A table of densities of states at the Fermi level for crystals that contain zirconium

This table lists the densities of states at the Fermi level of 11 crystals that contain zirconium. The values were calculated with r2SCAN in the unnamed plane-wave code. A relaxation with PBEsol was done first. The calculations here use the resulting structures. Unlike the other values, the mean atomic mass is not a result of the calculations. It is taken from the formula.

| crystal | mean atomic mass (u) | DOS at the Fermi level (states/eV per atom) |
|---|---|---|
| ZrTi2Co2 (I4/mmm) | 60.96 | 1.08 |
| ZrCo2Sn2 (I4/mmm) | 89.30 | 0.63 |
| BaZrSi2 (Amm2) | 71.18 | 0.59 |
| ZrCo2Pt2 (I4/mmm) | 119.85 | 0.58 |
| ZrTaSi2 (R-3m) | 82.09 | 0.55 |
| SrZrSi2 (Amm2) | 58.75 | 0.47 |
| CaZrSi2 (Amm2) | 46.87 | 0.42 |
| ZrCo2Si2 (I4/mmm) | 53.05 | 0.41 |
| EuZrC4 (C2/m) | 48.54 | 0.32 |
| ZrNbC2 (R-3m) | 52.04 | 0.31 |
| CaZrC4 (P-1) | 29.89 | 0.22 |

The density of states at the Fermi level ranges from 0.22 states/eV per atom for CaZrC4 to 1.08 states/eV per atom for ZrTi2Co2. The columns for mean atomic mass and density of states at the Fermi level show a trend. The density of states at the Fermi level mostly increases as the mean atomic mass increases. One exception can be seen when ZrCo2Pt2 is compared with ZrTi2Co2. ZrCo2Pt2 has the higher mean atomic mass, 119.85 u against 60.96 u. But its density of states at the Fermi level is lower, 0.58 states/eV per atom against 1.08 states/eV per atom. I split the table into two groups. The 3 crystals that contain carbon have a mean density of states at the Fermi level of 0.28 states/eV per atom. For the rest, the mean is 0.59 states/eV per atom. One element changes down its group in the series CaZrSi2 0.42 states/eV per atom, SrZrSi2 0.47 states/eV per atom, BaZrSi2 0.59 states/eV per atom. Along this series, the density of states at the Fermi level grows at each step.